**Computed defect formation energy, outward shift of the neighbours, gap between filled and empty levels and maximum shift of a host atom for point defects in crystals that contain tin**

The table holds 10 point defects in crystals that contain tin with their defect formation energy, outward shift of the neighbours, gap between filled and empty levels and maximum shift of a host atom, all calculated with PBE using the unnamed plane-wave code.

```
crystal     crystal structure                                                   defect  defect formation energy (eV)  mean outward shift of neighbours (Å)  gap between filled and empty levels (eV)  max. shift of a host atom (Å)
CdCu2SnS4               I-42m                       Cd-on-S antisite, cell of 32 atoms                         2.000                                  0.32                                     0.000                          0.608
Cu2ZnSnS4                 I-4                       Sn-on-S antisite, cell of 32 atoms                         2.205                                  0.25                                     0.000                          0.505
SnSiO4                   Cmmm                O vacancy (4-fold site), cell of 23 atoms                         3.216                                 −0.22                                     2.188                          0.838
Ba2TiSnO6                Amm2      O vacancy (next to 1 Sn and 1 Ti), cell of 29 atoms                         3.849                                 −0.06                                     1.205                          0.331
Si7Ge4Sn                   Cm        Sn-on-Si antisite (site 7 of 7), cell of 24 atoms                         0.366                                  0.15                                     0.237                          0.186
Si7Ge6Sn                  R3m               Si vacancy (site 7 of 7), cell of 41 atoms                         2.395                                 −0.25                                     0.000                          0.282
ZnSnP2                  P-4m2                      Zn-on-Sn antisite, cell of 32 atoms                         1.025                                 −0.14                                     0.000                          0.141
Sn4Se7S                     –  S-on-Se antisite (site 4 of 7), sheet, cell of 36 atoms                        −0.040                                 −0.01                                     0.810                          0.033
Hg4GeSnSe8                 C2        Ge-on-Se antisite (site 1 of 4), cell of 28 atoms                         1.184                                 −0.26                                     0.248                          1.373
Si5GeSn2                   Cm               Si vacancy (site 3 of 3), cell of 31 atoms                         1.768                                 −0.25                                     0.000                          0.655
```

Sorting by the defect formation energy does not bring the gap between filled and empty levels into any recognisable order. Defect energies are for neutral defects, with atoms exchanged with the pure elements.